# Crystals that contain zinc, calculated bulk modulus and mean nearest-neighbour distance

Calculations with MACE-MPA-0 in MACE gave the bulk modulus and mean nearest-neighbour distance shown here. The set covers 11 crystals that contain zinc.

| crystal | structure | bulk modulus (GPa) | mean nearest-neighbour distance (Å) |
|---|---|---|---|
| Zn2BeHg2O5 | C2/m | 65 | 1.93 |
| MgZn2CdSe4 | Cm | 48 | 2.53 |
| Zn2CdHgS4 | P3m1 | 57 | 2.43 |
| SrCaZnN2 | Cmcm | 71 | 2.10 |
| HfZnCdSnO6 | R3 | 171 | 2.07 |
| MgZnCdO3 | P1 | 99 | 2.02 |
| Zn3CdSi2Ge2O12 | P1 | 206 | 1.88 |
| Li2ZnSiSe2S2 | C2 | 40 | 2.29 |
| Zn4TeSe2S | I-42m | 56 | 2.44 |
| MgZn3F8 | Immm | 93 | 2.04 |
| Hf2ZnHgO6 | R32 | 174 | 2.06 |

In most cases, where the mean nearest-neighbour distance is larger, the bulk modulus is lower. The trend fails for HfZnCdSnO6 against Zn2BeHg2O5. Mean nearest-neighbour distance: 2.07 Å and 1.93 Å. Bulk modulus: 171 GPa and 65 GPa. The bulk modulus of HfZnCdSnO6 is higher despite the larger mean nearest-neighbour distance. Of all entries, Zn3CdSi2Ge2O12 shows the highest bulk modulus, 206 GPa. At the other end is Li2ZnSiSe2S2, with 40 GPa.